For 12 films that contain zirconium, we calculated density of states near the Fermi level and work function with PBEsol as implemented in Quantum ESPRESSO 7.5, and the results are collected below. The crystal structures had been relaxed beforehand, using PBE.

```
crystal,crystal structure,film,DOS within 0.2 eV of the Fermi level (states/eV per atom),work function (eV)
ZrNiSi2(100),Pmn2_1,7.7 Å,0.36,4.09
Zr9Si4As2(100),–,"11 Å, As at the surface",1.01,3.76
Zr2HfN3(001),I4/mmm,20.6 Å,0.34,2.26
ZrTi4N5(001),I4/m,8.7 Å,0.47,2.76
ZrHfTiN3(010),Imm2,6.7 Å,0.33,2.59
ZrTiC2(010),Pmmn,9.1 Å,0.18,4.24
ZrHfC2(001),–,"9 Å, Zr at the surface",0.16,3.91
Zr3Al(111),Cu3Au type,10.1 Å,1.50,4.17
ZrTiN2(100),Pmmn,9.3 Å,0.46,3.58
Zr2TiN3(001),I4/mmm,20.3 Å,0.36,2.32
Zr3Si2(100),–,"11 Å, Si at the surface",1.00,3.61
ZrHfN2(11-20),P-6m2,9.5 Å,0.51,3.87
```

The density of states near the Fermi level and the work function appear to vary independently across this table. For the density of states near the Fermi level, the extremes are Zr3Al(111) (1.50 states/eV per atom) and ZrHfC2(001) (0.16 states/eV per atom).